Using VASP with HSE06, we calculated the band gaps for 18 crystals of three elements. The table shows what came out. The calculations start from structures that had already been relaxed with r2SCAN. Note for the mean atomic mass: it comes from the formula alone, not from the calculations.

```json
[
  {"crystal": "Cr2Mo2C3", "structure": "C2/m", "mean atomic mass (u)": 47.4, "band gap (eV)": 0.000},
  {"crystal": "LuYO3", "structure": "R-3c", "mean atomic mass (u)": 62.4, "band gap (eV)": 4.840},
  {"crystal": "AlSbO3", "structure": "R3m", "mean atomic mass (u)": 39.3, "band gap (eV)": 4.283},
  {"crystal": "In4TeS3", "structure": "P2_1", "mean atomic mass (u)": 85.4, "band gap (eV)": 1.853},
  {"crystal": "Al6Sb5P", "structure": "Pmm2", "mean atomic mass (u)": 66.8, "band gap (eV)": 1.263},
  {"crystal": "Sc2Sn2Se5", "structure": "Cm", "mean atomic mass (u)": 80.2, "band gap (eV)": 1.172},
  {"crystal": "YSc5N6", "structure": "C2/m", "mean atomic mass (u)": 33.1, "band gap (eV)": 0.944},
  {"crystal": "MgSnAs2", "structure": "P3m1", "mean atomic mass (u)": 73.2, "band gap (eV)": 0.000},
  {"crystal": "GeSnP2", "structure": "I-42d", "mean atomic mass (u)": 63.3, "band gap (eV)": 0.000},
  {"crystal": "NbFeP", "structure": "half-Heusler", "mean atomic mass (u)": 59.9, "band gap (eV)": 1.311},
  {"crystal": "TaWSi4", "structure": "P4/nmm", "mean atomic mass (u)": 79.5, "band gap (eV)": 0.000},
  {"crystal": "AlIn3P4", "structure": "Cmce", "mean atomic mass (u)": 61.9, "band gap (eV)": 0.000},
  {"crystal": "Sc3AlO", "structure": "Pm-3m", "mean atomic mass (u)": 35.6, "band gap (eV)": 0.000},
  {"crystal": "V2Cd2O7", "structure": "C2/m", "mean atomic mass (u)": 39.9, "band gap (eV)": 3.942},
  {"crystal": "V2MoO8", "structure": "Cmm2", "mean atomic mass (u)": 29.6, "band gap (eV)": 2.039},
  {"crystal": "NbCuO3", "structure": "C2/m", "mean atomic mass (u)": 40.9, "band gap (eV)": 2.227},
  {"crystal": "Pb3Te2Se", "structure": "P-3m1", "mean atomic mass (u)": 159.3, "band gap (eV)": 1.065},
  {"crystal": "TaNbO5", "structure": "Cmcm", "mean atomic mass (u)": 50.6, "band gap (eV)": 2.633}
]
```

We see no clear link between the band gap and the mean atomic mass among these crystals. Taking only the 7 crystals that contain oxygen, we get a mean band gap of 2.852 eV. The other crystals give 0.692 eV.